For 10 point defects in crystals that contain sodium I calculated maximum atomic spin moment and distance to the site's neighbours with PBEsol. The runs were done in the unnamed code, and the results are in the table.

<table>
<tr><th>crystal</th><th>crystal structure</th><th>defect</th><th>max. spin moment of an atom (μB)</th><th>mean distance to neighbours (Å)</th></tr>
<tr><td>Na3VO4</td><td>I-42m</td><td>Hf-doped, +2.4% biaxial strain in the (001) plane, cell of 32 atoms</td><td>0.2</td><td>1.9454</td></tr>
<tr><td>Na2GaCoO4</td><td>C2/m</td><td>N-doped, cell of 32 atoms</td><td>0.3</td><td>1.8924</td></tr>
<tr><td>NaLiAsPN4</td><td>I-4</td><td>C-doped, cell of 32 atoms</td><td>0.3</td><td>1.8119</td></tr>
<tr><td>K3NaSe2O8</td><td>P-3m1</td><td>Nb-doped, cell of 42 atoms</td><td>0.4</td><td>1.8445</td></tr>
<tr><td>Na2Cu2TeO6</td><td>C2/m</td><td>Ta-doped, cell of 44 atoms</td><td>0.5</td><td>2.0045</td></tr>
<tr><td>NaNiO2</td><td>C2/m</td><td>25% N</td><td>0.7</td><td>1.9103</td></tr>
<tr><td>PaNa3F8</td><td>I4/mmm</td><td>6.25% O</td><td>0.8</td><td>2.4359</td></tr>
<tr><td>NaTiO2</td><td>R3m</td><td>Co-doped, cell of 28 atoms</td><td>2.0</td><td>2.1629</td></tr>
<tr><td>NaLiCr2F8</td><td>Immm</td><td>Pb-doped, cell of 36 atoms</td><td>2.3</td><td>2.3665</td></tr>
<tr><td>NaCrSe2</td><td>R-3m</td><td>I-doped, cell of 28 atoms</td><td>3.0</td><td>2.8190</td></tr>
</table>

The distance to the site's neighbours of I-doped NaCrSe2 is the largest in the set (2.8190 Å), and that of C-doped NaLiAsPN4 is the smallest (1.8119 Å). In most cases, the crystal with the larger maximum atomic spin moment also has the larger distance to the site's neighbours. Nb-doped K3NaSe2O8 goes against this: its maximum atomic spin moment is larger than that of Hf-doped Na3VO4 (0.4 μB against 0.2 μB), yet its distance to the site's neighbours is smaller (1.8445 Å against 1.9454 Å).